# Table of shear modulus, Debye temperature and volume per atom for crystals of two elements

The following table gathers 11 crystals of two elements, together with their shear modulus, Debye temperature and volume per atom as calculated at the LDA level in SIESTA 5.4.2. The column with the mean atomic mass is derived from the formula and does not come from the calculations.

```
crystal    structure  shear modulus (GPa)  elastic Debye temperature (K)  volume per atom (Å³)  mean atomic mass (u)
VN         rock salt                  183                            871                  8.35                    32
CoGe           P2_13                   94                            466                 11.69                    66
Ta3W5           Pmmm                  119                            332                 15.98                   183
GaAu3     Cu3Au type                   17                            134                 16.51                   165
GaP      zinc blende                   55                            439                 19.87                    50
Si7Ge          I-42m                   60                            566                 20.27                    34
Mg3Sb     Cu3Au type                   20                            274                 21.80                    49
MgS         wurtzite                   17                            338                 22.37                    28
PtTe2           Pa-3                   33                            206                 23.98                   150
SiSn        wurtzite                   38                            321                 26.66                    73
WSe3          P6/mmm                   33                            255                 31.76                   105
```

- Ta3W5 and MgS have nearly equal Debye temperatures, 332 K and 338 K, yet quite different shear moduli, 119 GPa and 17 GPa.
- On the whole, the shear modulus rises along with the Debye temperature: where the Debye temperature is higher, the shear modulus is usually higher too.
- Not every pair follows the trend. Compare MgS and PtTe2: the Debye temperature is 338 K for MgS and 206 K for PtTe2, while the shear modulus is 17 GPa and 33 GPa, so here the shear modulus is lower for the crystal whose Debye temperature is higher.